The table below lists the volume per atom, band gap, density and Fermi velocity of 10 crystals of space group R3m, calculated with SCAN in VASP 6.6.1.

| crystal | volume per atom (Å³) | band gap (eV) | density (g/cm³) | mean Fermi velocity (×10⁵ m/s) |
|---|---|---|---|---|
| SiPbBi2 | 35.62 | 0.00 | 7.613 | 6.80 |
| Si3C | 14.59 | 0.00 | 2.739 | 6.64 |
| Nb2AlC | 14.43 | 0.00 | 6.466 | 5.24 |
| Ta2AlC | 14.08 | 0.00 | 11.820 | 6.14 |
| TiMoC | 12.64 | 0.00 | 6.822 | 2.63 |
| V2AlC | 11.78 | 0.00 | 4.964 | 3.36 |
| ZrTiCN | 11.18 | 0.00 | 6.132 | 6.80 |
| HfTiCN | 10.85 | 0.00 | 9.656 | 6.82 |
| TiMoCN | 9.98 | 0.00 | 7.065 | 5.49 |
| TiN | 9.60 | 0.00 | 5.351 | 2.75 |

Knowing the volume per atom of a crystal in this table gives no clear indication of its Fermi velocity. Of all entries, SiPbBi2 shows the largest volume per atom and TiN the smallest, with values of 35.62 Å³ and 9.60 Å³.